**Films with (11-20) faces that contain tin: ionisation energy and band gap**

This table lists ionisation energy and band gap for 7 films with (11-20) faces that contain tin. All values were calculated with WC in SIESTA 5.4.2.

\begin{tabular}{lrrrr}
\hline
crystal & crystal structure & film & ionisation energy (eV) & band gap (eV) \\
\hline
Sn2SbCl(11-20) & R-3m & 4.5 Å & 4.31 & 0.2 \\
MgSnN2(11-20) & P-6m2 & 3.7 Å & 4.65 & 0.4 \\
Ge4SnTe4S(11-20) & R3m & 6.3 Å & 4.78 & 0.5 \\
ZnSnTeC(11-20) & R3m & 7.6 Å & 4.90 & 0.6 \\
SnPbTeS(11-20) & R3m & 8.6 Å & 4.56 & 0.9 \\
SnPbSeS(11-20) & R3m & 8.4 Å & 4.48 & 1.0 \\
SiGe2Sn(11-20) & R3m & 8.2 Å, H-capped & 4.52 & 1.0 \\
\hline
\end{tabular}

The ionisation energies and the band gaps in this table are not clearly related. The ionisation energy ranges from 4.31 eV for Sn2SbCl(11-20) to 4.90 eV for ZnSnTeC(11-20). For the 3 crystals that contain tellurium, the ionisation energy averages 4.75 eV. For all others it averages 4.49 eV.